### Crystals that contain tantalum: calculated density and volume per atom

Calculations with MACE-MPA-0 in MACE 0.3.16 supply the density and volume per atom of the 11 crystals that contain tantalum gathered in the following table.

```
crystal	density (g/cm³)	volume per atom (Å³)
TaVSe5 (I4mm)	3.97	37.410
NaLiTaNbS6 (R3)	3.90	21.124
TaNb3As2P2 (Cm)	8.47	16.463
Ta2Zn2O7 (C2/m)	6.46	14.133
K2TaNbO6 (Cm)	5.55	13.407
CaLi2Ta2O7 (I4/mmm)	6.00	12.176
Ta2CuO6 (P4_2/mnm)	8.19	11.746
HfTaO4 (I4_1/a)	10.40	11.272
Ta2AlRhO8 (Imm2)	7.72	11.114
TaNb6N7 (P-6m2)	9.09	10.912
TiTaNb4N6 (P3m1)	8.81	10.746
```

Across the table, the density is highest for HfTaO4 (10.40 g/cm³) and lowest for NaLiTaNbS6 (3.90 g/cm³). Where the density is higher, the volume per atom is usually smaller. Against this tendency, TaNb3As2P2 has a higher density than CaLi2Ta2O7 (8.47 g/cm³ against 6.00 g/cm³) but a larger volume per atom (16.463 Å³ against 12.176 Å³). The higher density of TaNb3As2P2 compared with CaLi2Ta2O7 comes from its heavier atoms, with a mean atomic mass of 83.9 u against 44.0 u, which more than offsets its larger volume per atom. It should be kept in mind that calculations like these say nothing about whether each crystal can be made, and some are known only on paper.